# Crystals of space group Cmm2 that contain oxygen and their minimum direct gaps

The table lists 6 crystals of space group Cmm2 that contain oxygen together with their minimum direct gaps, as calculated with HSE06 in VASP. The crystal structures were relaxed beforehand with PBEsol. The mean atomic mass is given by the formula of each crystal and is not an output of the calculations.

```
crystal,minimum direct gap (eV),mean atomic mass (u)
Hf2GeSnO8,4.292,56.36
ZrTi2Pb3O9,4.190,63.50
SiGeSn2O8,3.293,38.84
Zr2GeSnO8,4.276,41.81
Ti2GeSnO8,3.299,34.59
HfSi2GeO8,4.578,36.27
```

Knowing the mean atomic mass of a crystal in this table tells us little about its minimum direct gap.